# Computed values of Fermi velocity and volume per atom for crystals that contain erbium

I used VASP 6.6.1 with r2SCAN to calculate the Fermi velocity and volume per atom for 10 crystals that contain erbium. The table gives the values I obtained.

\begin{tabular}{lrrr}
\hline
crystal & structure & mean Fermi velocity (×10⁵ m/s) & volume per atom (Å³) \\
\hline
ErSb & rock salt & 0.6 & 29.8 \\
ErCd & CsCl type & 2.0 & 25.6 \\
ErAs & rock salt & 0.6 & 24.2 \\
ErNiBi & half-Heusler & 1.2 & 22.0 \\
ErP & rock salt & 0.4 & 22.0 \\
LiErHg2 & Heusler & 3.5 & 21.9 \\
ErS & rock salt & 0.7 & 21.0 \\
ErNiSb & half-Heusler & 0.2 & 20.7 \\
ErAl3 & Cu3Au type & 1.5 & 18.5 \\
ErH2 & fluorite & 0.6 & 11.4 \\
\hline
\end{tabular}

For these crystals, knowing the Fermi velocity does not tell me much about the volume per atom.